This entry lists 14 point defects in crystals that contain magnesium together with their maximum gap near the Fermi level and maximum atomic spin moment, which I obtained from LAK calculations in VASP 6.6.1. I used structures relaxed with r2SCAN as input for these calculations.

| crystal | crystal structure | defect | max. gap near the Fermi level (eV) | max. spin moment of an atom (μB) |
|---|---|---|---|---|
| MgZn5O6 | C222 | Cu-doped, cell of 24 atoms | 0.71 | 0.693 |
| Mg4Te3Se | P-4m2 | P-doped, cell of 32 atoms | 2.09 | 0.323 |
| Mg2SiSnO6 | R3 | Ga-doped, cell of 40 atoms | 4.82 | 0.114 |
| Mg4AsBr3Cl2 | P-62m | Te-doped, cell of 30 atoms | 1.52 | 0.477 |
| NaMgBO3 | C2/c | 25% Ge | 2.55 | 0.271 |
| MgZn2O3 | Pmm2 | Zn vacancy (site 1 of 3), cell of 23 atoms | 1.97 | 0.378 |
| MgZn4O5 | Cm | Zn vacancy (site 3 of 4), cell of 29 atoms | 1.96 | 0.275 |
| MgSiO3 | C2/c | Au-doped, cell of 40 atoms | 2.39 | 0.602 |
| MgCO3 | R-3c | Mg vacancy, cell of 39 atoms | 5.75 | 0.163 |
| MgO | rock salt | Au-doped, cell of 32 atoms | 1.86 | 0.542 |
| KMgF3 | cubic perovskite | K vacancy, cell of 39 atoms | 8.14 | 0.042 |
| Mg2V2O7 | P-1 | 3.57% As | 1.05 | 1.000 |
| MgO2 | Pa-3 | 12.5% B | 1.64 | 0.303 |
| Mg2VBr6 | P-31m | 16.7% Se | 1.13 | 2.350 |

Where the maximum atomic spin moment is larger, the maximum gap near the Fermi level tends to be smaller, with some exceptions. An exception I find is Au-doped MgSiO3, whose maximum atomic spin moment (0.602 μB) is larger than that of MgO2 with 12.5% B (0.303 μB) while its maximum gap near the Fermi level (2.39 eV) is larger than that of MgO2 with 12.5% B (1.64 eV). The K vacancy in KMgF3 has the largest maximum gap near the Fermi level in the table, 8.14 eV, and Cu-doped MgZn5O6 the smallest, 0.71 eV.